# Crystals of four elements, calculated minimum optical phonon frequency, formation energy, maximum zone-centre phonon frequency without LO shift and bulk modulus

This table holds calculated values of the minimum optical phonon frequency, formation energy, maximum zone-centre phonon frequency without LO shift and bulk modulus for 9 crystals of four elements. All calculations used LDA and were run in CP2K.

| crystal | structure | min. optical phonon at Γ (cm⁻¹) | formation energy (eV/atom) | max. phonon at Γ, no LO shift (cm⁻¹) | bulk modulus (GPa) |
|---|---|---|---|---|---|
| GaB2SbAs2 | P3m1 | 68.63 | 0.13 | 644 | 100 |
| GaInSbN | Pmm2 | 83.64 | −0.02 | 552 | 80 |
| ZnPbAsP | P3m1 | 39.20 | 0.00 | 300 | 62 |
| Cs2CdSnCl6 | P4/mmm | 33.16 | −1.65 | 264 | 34 |
| CaCdHg6S8 | P-42m | 20.00 | −0.53 | 311 | 62 |
| ZnCdSeS | R3m | 48.24 | −0.69 | 314 | 68 |
| Al2InSb2As | Cm | 51.29 | −0.23 | 344 | 57 |
| TiSnSe2S2 | C2/m | −37.56 | −0.80 | 329 | 42 |
| ScAsTe2Se | R3m | 51.33 | −0.77 | 259 | 51 |

As a rule, the formation energy tends to be higher where the bulk modulus is higher. Against the tendency, the formation energy of ZnCdSeS is lower than that of Al2InSb2As (−0.69 eV/atom against −0.23 eV/atom), even though ZnCdSeS has the higher bulk modulus (68 GPa against 57 GPa). If we take only the 3 crystals that contain antimony, the mean formation energy is −0.04 eV/atom, compared with −0.74 eV/atom for the remaining ones. The formation energy ranges from −1.65 eV/atom for Cs2CdSnCl6 to 0.13 eV/atom for GaB2SbAs2.

By convention, the table lists imaginary phonon frequencies as negative numbers. If any appear, the structure in its present form is not stable.